Crystals of three elements: formation energy and mean nearest-neighbour distance

The table holds formation energy and mean nearest-neighbour distance for 13 crystals of three elements. The values come from r2SCAN calculations run in the unnamed code. Mean atomic mass comes from the formula alone, not from the calculations.

\begin{tabular}{lrrrr}
\hline
crystal & structure & mean atomic mass (u) & formation energy (eV/atom) & mean nearest-neighbour distance (Å) \\
\hline
NaSbTe2 & P4/mmm & 99.99 & -0.43 & 3.0656 \\
La2Al3In & Pmm2 & 78.93 & -0.54 & 2.8910 \\
TaNbSb2 & Imm2 & 129.34 & -0.11 & 2.7911 \\
Zn5CdTe6 & P31m & 100.41 & -0.56 & 2.6604 \\
In2NiPd & C2/m & 98.69 & -0.37 & 2.6570 \\
LiZnGe & P6\_3mc & 48.32 & -0.20 & 2.5815 \\
AlCuRh2 & P4/mmm & 74.09 & -0.57 & 2.5605 \\
Au3PS4 & I-42m & 93.77 & 0.01 & 2.2454 \\
InAlN2 & P4/mmm & 42.45 & -0.39 & 2.2052 \\
HfTi4N4 & I4/m & 47.33 & -1.77 & 2.0716 \\
RuWO4 & Cmmm & 58.15 & -1.69 & 1.9559 \\
K2SiF6 & Fm-3m & 24.47 & -3.42 & 1.9541 \\
TiSiN & I-4m2 & 29.99 & -0.59 & 1.9073 \\
\hline
\end{tabular}

On the whole, sorting by mean atomic mass also sorts by mean nearest-neighbour distance, with some departures. An exception: TaNbSb2, with mean atomic mass 129.34 u, has a mean nearest-neighbour distance of 2.7911 Å, while NaSbTe2, with mean atomic mass 99.99 u, has 3.0656 Å. So TaNbSb2 has the higher mean atomic mass, but its mean nearest-neighbour distance is smaller. Of all entries, NaSbTe2 has the largest mean nearest-neighbour distance, at 3.0656 Å, and TiSiN the smallest, at 1.9073 Å.